This table covers 8 films that contain nickel. Its columns give the mean nearest-neighbour distance and work function. The numbers come from PBEsol calculations run in the unnamed code.

```
crystal,crystal structure,film,mean nearest-neighbour distance (Å),work function (eV)
Th3HfNi4(100),–,"14 Å, Hf at the surface",2.66,3.334
Y2NiCuGe(100),–,"8 Å, Cu at the surface",2.59,3.749
NbAl2Ni(100),I-4m2,5.7 Å,2.59,4.290
YNi(001),–,"11 Å, Ni at the surface",2.59,3.169
MgNi2Ag2(100),–,"8 Å, Mg at the surface",2.56,3.765
NiBi(11-20),NiAs type,4.1 Å,2.55,3.888
NiPtSi2(010),–,"12 Å, Pt at the surface",2.31,4.773
Ni4PdSi5(001),–,"14 Å, Pd at the surface",2.27,4.610
```

The mean nearest-neighbour distance and the work function tend to move in opposite directions. Where the mean nearest-neighbour distance is larger, the work function is usually smaller. A few crystals may not follow this. Take NbAl2Ni(100) and MgNi2Ag2(100) as a counterexample. Their mean nearest-neighbour distance values are 2.59 Å and 2.56 Å. Their work function values are 4.290 eV and 3.765 eV. So NbAl2Ni(100) has the larger mean nearest-neighbour distance, but its work function is larger. The work function is largest for NiPtSi2(010). Its value is 4.773 eV. The work function is smallest for YNi(001). Its value is 3.169 eV.